## Calculated gap between filled and empty levels and maximum atomic spin moment for point defects in crystals that contain yttrium

Below you'll find gap between filled and empty levels and maximum atomic spin moment for 13 point defects in crystals that contain yttrium. These are calculated values. I used GPAW 26.7.0 with HSE06@PBE. The structures were relaxed with PBEsol before these calculations.

```
crystal,crystal structure,defect,gap between filled and empty levels (eV),max. spin moment of an atom (μB)
Y2GaN3,P3m1,"Y vacancy (site 2 of 2), cell of 23 atoms",0.782,0.25
Cs2YAgCl6,Fm-3m,"Te-doped, cell of 30 atoms",1.083,0.34
YNbO4,P2/c,12.5% N,1.485,0.22
La3YO6,P3m1,"N-doped, cell of 30 atoms",1.931,0.23
YClO,P4/nmm,"Se-doped, −1.5% biaxial strain in the (001) plane, cell of 24 atoms",1.149,0.30
Y2TaNbO8,C2,"P-doped, cell of 24 atoms",1.232,0.26
YNbSi2O8,I-4,"P-doped, cell of 24 atoms",1.154,0.57
LaYTa2O8,P2,"Ta interstitial, cell of 25 atoms",0.870,0.36
Y6AlInN8,C2/m,6.25% C,0.728,0.15
Y2Si2O7,C2/m,"Bi-doped, cell of 33 atoms",1.703,0.21
LuYF6,P2/m,"F vacancy (next to 3 F, 2 Lu and 1 Y), cell of 31 atoms",1.558,0.10
YTaO4,P2/c,"W-doped, cell of 24 atoms",1.546,0.66
LaYAl2O6,R32,"Pb-doped, cell of 40 atoms",1.101,0.24
```

In this set, maximum atomic spin moment and gap between filled and empty levels look unrelated. The F vacancy in LuYF6 and W-doped YTaO4 are close in gap between filled and empty levels (1.558 eV, 1.546 eV) but not in maximum atomic spin moment (0.10 μB, 0.66 μB).